## Computed ionisation energy and electron affinity for single layers

Calculations with r2SCAN in VASP 6.6.1 supply the ionisation energy and electron affinity of 13 single layers, which the following table sets side by side. The atomic positions and cell shapes are relaxed beforehand with PBE+D3(BJ).

```
crystal	ionisation energy (eV)	electron affinity (eV)
ZrTiN2Cl2	6.99	5.5
ZrSnS4	6.86	6.3
GeSnS4	6.79	5.5
ZrS2	6.71	5.3
HfS2	6.67	5.1
InSe	6.30	4.2
TiS2	5.89	5.8
InTe	5.72	3.7
Bi2Te2Se	5.58	4.4
Bi2Te3	5.57	4.2
BiSbTe3	5.28	4.2
CrGeTe3	5.02	4.5
PtTe2	4.90	4.1
```

Crystals with a larger electron affinity mostly have a higher ionisation energy as well. Compare CrGeTe3 with InTe. The electron affinity is larger for CrGeTe3, 4.5 eV against 3.7 eV, and still the ionisation energy of CrGeTe3 is lower: 5.02 eV against 5.72 eV. Another exception involves TiS2 and ZrS2. The electron affinity of TiS2 is larger, at 5.8 eV compared with 5.3 eV, but its ionisation energy is lower: 5.89 eV versus 6.71 eV. The mean electron affinity reaches 5.6 eV in the 5 crystals that contain sulfur and 4.3 eV in the remaining crystals.